What this table holds is the density, transverse speed of sound and Poisson's ratio of 7 crystals of space group P4/m. None of it is measured: every value comes from PET-MAD-S 1.6 calculations run in UPET 0.3.1.

```
crystal    density (g/cm³)  transverse speed of sound (km/s)  Poisson's ratio
Na2CuSbI6              4.5                             1.224            0.372
Cs2GePbI6              4.7                             1.334            0.288
LuYP4C4                4.6                             2.701            0.292
Hf5TiSi4              10.0                             3.077            0.204
HfTi5Si4               5.6                             4.091            0.202
LuYB4C4                5.9                             4.158            0.240
LaYB4C4                4.8                             4.420            0.245
```

Hf5TiSi4 comes out with the highest density in the table, 10.0 g/cm³, while Na2CuSbI6 has the lowest, 4.5 g/cm³. Looking across the table, a higher Poisson's ratio tends to come with a lower density. Compare Hf5TiSi4 with HfTi5Si4. The Poisson's ratio is higher for Hf5TiSi4 (0.204 against 0.202), but the density of Hf5TiSi4 is higher (10.0 g/cm³ against 5.6 g/cm³). For Hf5TiSi4 and HfTi5Si4 the Poisson's ratio barely differs (0.204, 0.202), whereas the density clearly does (10.0 g/cm³, 5.6 g/cm³).